The table summarizes PET-OMAD-S results from UPET for the volume per atom and Young's modulus of 16 crystals of space group Cc. These calculations cannot show whether all of the crystals here can be made, and a few of them exist only on paper so far.

| crystal | volume per atom (Å³) | Young's modulus (GPa) |
|---|---|---|
| Si3Ge3N8 | 11.413 | 268.68 |
| HfSiGeN4 | 11.398 | 203.84 |
| PdPt3Si2Ge2 | 15.429 | 158.54 |
| Ga2BP3 | 16.709 | 158.04 |
| YScAlN3 | 13.508 | 138.17 |
| Al2AsP | 21.620 | 99.55 |
| Al4As3P | 22.244 | 95.14 |
| GaIn2AsP2 | 24.357 | 81.58 |
| GaCuSeS | 19.794 | 79.62 |
| ZnSnSbP | 26.148 | 70.26 |
| GaCuTeSe | 24.067 | 64.55 |
| Zn3CdHgTe5 | 30.404 | 48.09 |
| GaInS3 | 23.792 | 41.80 |
| AgHgPS3 | 20.986 | 41.02 |
| Zn2P3C2N | 19.981 | 34.98 |
| In2S3 | 25.476 | 31.36 |

The largest volume per atom in the table belongs to Zn3CdHgTe5 (30.404 Å³), and the smallest to HfSiGeN4 (11.398 Å³). Broadly, crystals with a larger volume per atom tend to have a lower Young's modulus. GaIn2AsP2 does not fit this tendency: its volume per atom is larger than that of Zn2P3C2N (24.357 Å³ against 19.981 Å³), yet its Young's modulus is higher (81.58 GPa against 34.98 GPa). Likewise, the volume per atom of ZnSnSbP (26.148 Å³) is larger than that of AgHgPS3 (20.986 Å³), even though the Young's modulus of ZnSnSbP is higher: 70.26 GPa against 41.02 GPa. The 3 crystals that contain germanium have a mean volume per atom of 12.747 Å³, compared with 22.237 Å³ for the rest.